The distance to the site's neighbours, change in volume per atom and substitution energy of 13 point defects in crystals that contain germanium were calculated with PBEsol in VASP 6.6.1 and are tabulated below.

```
crystal     crystal structure                                                                defect  mean distance to neighbours (Å)  change in volume (%)  substitution energy (eV)
SiGe3O8                  Pmmm                                            Sb-doped, cell of 48 atoms                            1.981                  3.24                      3.27
La3CuGeSe7               P6_3                                            Sb-doped, cell of 24 atoms                            2.503                  2.24                      2.53
Ru4Si3Ge                   R3                                            In-doped, cell of 32 atoms                            2.782                  1.42                      1.60
ThNi2Ge2               I4/mmm  Pb-doped, +0.75% biaxial strain in the (001) plane, cell of 25 atoms                            2.651                  1.66                      1.45
ZnGeO3                    R-3                                            Cd-doped, cell of 40 atoms                            2.140                  1.93                      0.99
TiPdGe                  P-62m                                            Sn-doped, cell of 27 atoms                            2.679                  2.04                      0.85
SiGe                     R-3m                                            Sn-doped, cell of 32 atoms                            2.548                  1.51                      0.46
SiGe5N8                    Pm                                             B-doped, cell of 28 atoms                            1.605                 -3.80                      0.35
Si9Ge                     R3m                                             P-doped, cell of 30 atoms                            2.366                 -0.69                      0.30
Ge3N4                   I-43d                                             B-doped, cell of 28 atoms                            1.597                 -3.72                      0.19
Co8Si7Ge                   R3                                            Ni-doped, cell of 32 atoms                            2.531                  0.26                      0.18
Si3GeSn2                 Imm2                                             P-doped, cell of 30 atoms                            2.585                  0.05                     -0.04
Nb3Ge                   Pm-3n                                            As-doped, cell of 32 atoms                            2.844                 -0.13                     -0.34
```

A larger change in volume per atom tends to go with a higher substitution energy. P-doped Si3GeSn2 departs from this: its change in volume per atom is larger than that of B-doped SiGe5N8 (0.05 % against -3.80 %), yet its substitution energy is lower (-0.04 eV against 0.35 eV). The highest substitution energy, 3.27 eV, belongs to Sb-doped SiGe3O8, the lowest, -0.34 eV, to As-doped Nb3Ge.

Each defect is neutral, and its energy assumes that atoms are exchanged with the pure elements.